# Computed density and mean nearest-neighbour distance for crystals of space group Fd-3m

The following table holds density and mean nearest-neighbour distance of 9 crystals of space group Fd-3m, as computed with HSE06 in the unnamed plane-wave code. We take the mean atomic mass from the formula, not from the calculations.

| crystal | density (g/cm³) | mean nearest-neighbour distance (Å) | mean atomic mass (u) |
|---|---|---|---|
| TiO2 | 1.848 | 1.80 | 26.6 |
| SnS2 | 4.289 | 2.57 | 60.9 |
| Ta | 16.205 | 2.85 | 180.9 |
| Nb | 8.332 | 2.85 | 92.9 |
| ZrS2 | 3.618 | 2.56 | 51.8 |
| PbSe2 | 6.801 | 2.81 | 121.7 |
| Sr2NF | 4.566 | 2.62 | 52.1 |
| PbS2 | 5.724 | 2.66 | 90.4 |
| SnSe2 | 5.644 | 2.71 | 92.2 |

The density and the mean nearest-neighbour distance tend to rise together here: a higher density usually comes with a larger mean nearest-neighbour distance. PbS2 and SnSe2 do not fit the tendency. With the higher density (5.724 g/cm³ against 5.644 g/cm³), PbS2 still has the smaller mean nearest-neighbour distance (2.66 Å against 2.71 Å).